Maximum zone-centre phonon frequency without LO shift, elastic constant C12 and mean nearest-neighbour distance for a set of crystals of space group Fm-3m

Values of maximum zone-centre phonon frequency without LO shift, elastic constant C12 and mean nearest-neighbour distance were computed with PET-OMat-S in UPET 0.3.1 for 9 crystals of space group Fm-3m. They are listed below. Unlike the other columns, the mean atomic mass is not calculated but taken from the formula.

| crystal | max. phonon at Γ, no LO shift (cm⁻¹) | C12 (GPa) | mean nearest-neighbour distance (Å) | mean atomic mass (u) |
|---|---|---|---|---|
| TiNiF6 | 666 | 32.3 | 1.9017 | 27.57 |
| Al2SnPbO6 | 756 | 111.5 | 2.0502 | 47.59 |
| MnZn6O8 | 538 | 117.9 | 2.0577 | 38.35 |
| K2CoAgF6 | 513 | 32.0 | 2.1558 | 35.90 |
| TaRuPb2O6 | 767 | 120.7 | 2.1740 | 79.24 |
| AlCu3 | 285 | 128.0 | 2.5246 | 54.41 |
| Sr2NiWS6 | 431 | 65.0 | 2.5360 | 61.01 |
| NiW3 | 183 | 251.2 | 2.6931 | 152.55 |
| Ir7W | 192 | 242.7 | 2.7463 | 191.17 |

TaRuPb2O6 has the highest maximum zone-centre phonon frequency without LO shift (767 cm⁻¹) and NiW3 the lowest (183 cm⁻¹). There is a tendency for the mean nearest-neighbour distance to be smaller in crystals whose maximum zone-centre phonon frequency without LO shift is higher. One exception is TaRuPb2O6. Its maximum zone-centre phonon frequency without LO shift is higher than that of TiNiF6 (767 cm⁻¹ against 666 cm⁻¹), but its mean nearest-neighbour distance, 2.1740 Å, is larger than that of TiNiF6, 1.9017 Å. The 3 crystals that contain tungsten have a mean maximum zone-centre phonon frequency without LO shift of 269 cm⁻¹. For the others, the mean is 588 cm⁻¹.